**Computed degree of spin polarisation near the Fermi level, density and longitudinal speed of sound for crystals of three elements**

Listed below are 6 crystals of three elements together with their degree of spin polarisation near the Fermi level, density and longitudinal speed of sound. These values were obtained from calculations with PBEsol performed in the unnamed code.

```
crystal                degree of spin polarisation (%)  density (g/cm³)  longitudinal speed of sound (km/s)
FePbO2 (P4/mmm)                                   64.3            8.917                               4.562
GaFe6Ge2 (P-62m)                                  43.2            8.560                               5.113
Li2FeO2 (Immm)                                    99.8            3.616                               6.894
MnPdSb (half-Heusler)                             61.8            8.195                               4.223
Mn3ZnGe2 (P6/mmm)                                  6.5            7.245                               5.146
Ag2PtIr (P4/mmm)                                   3.1           16.145                               4.093
```

- Crystals with a higher density generally had a lower longitudinal speed of sound.
- An exception to this tendency was FePbO2: its density was higher than that of MnPdSb (8.917 g/cm³ against 8.195 g/cm³), yet its longitudinal speed of sound was higher (4.562 km/s against 4.223 km/s).
- Of the crystals in the table, Li2FeO2 had the highest longitudinal speed of sound, at 6.894 km/s, and Ag2PtIr the lowest, at 4.093 km/s.